**Crystals that contain caesium and their calculated density and mean nearest-neighbour distance**

The following table gives calculated values of density and mean nearest-neighbour distance for 17 crystals that contain caesium. The calculations were carried out in SIESTA at the vdW-DF-C09 level. The mean atomic mass in the table is not a result of the calculations but follows directly from the chemical formula.

```
crystal                     density (g/cm³)  mean atomic mass (u)  mean nearest-neighbour distance (Å)
CsCl (rock salt)                        3.5                  84.2                                 3.42
Cs2ScAgCl6 (P4/mmm)                     3.9                  63.1                                 2.70
Cs2ScAgCl6 (Fm-3m)                      3.9                  63.1                                 2.71
CsCdCl3 (cubic perovskite)              4.1                  70.3                                 2.83
Cs2Mg2SbP (P4mm)                        4.1                  77.9                                 3.06
CsKZnSe2 (P-4m2)                        4.1                  79.1                                 2.92
Cs2MnTlCl6 (Fm-3m)                      4.3                  73.8                                 2.69
Cs2AgBiCl6 (Fm-3m)                      4.3                  79.5                                 2.88
CsH (CsCl type)                         4.3                  67.0                                 3.23
CsSnBr3 (cubic perovskite)              4.3                  98.3                                 3.10
Cs2ClF (P4/mbm)                         4.5                  80.1                                 3.00
CsO (Immm)                              5.1                  74.5                                 2.19
Cs2MnTlH6 (Fm-3m)                       5.3                  53.1                                 2.10
Cs2MnTlF6 (Fm-3m)                       5.8                  63.9                                 2.26
Cs2HgS (Heusler)                        6.1                 124.6                                 3.54
CsBiSe2 (R-3m)                          6.3                 125.0                                 3.11
Cs2HgSe (Heusler)                       6.3                 136.3                                 3.60
```

The mean nearest-neighbour distance and the mean atomic mass broadly rise together: crystals whose mean nearest-neighbour distance is larger usually also have a higher mean atomic mass. One pair that departs from this trend is CsH and Cs2AgBiCl6. Although the mean nearest-neighbour distance of CsH is larger (3.23 Å compared with 2.88 Å), its mean atomic mass of 67.0 u is lower than the 79.5 u found for Cs2AgBiCl6. Within the table, Cs2HgSe has the largest mean nearest-neighbour distance, at 3.60 Å, while Cs2MnTlH6 has the smallest, at 2.10 Å.

Calculations of this kind do not show whether all of these crystals can actually be made, and some of them exist only on paper.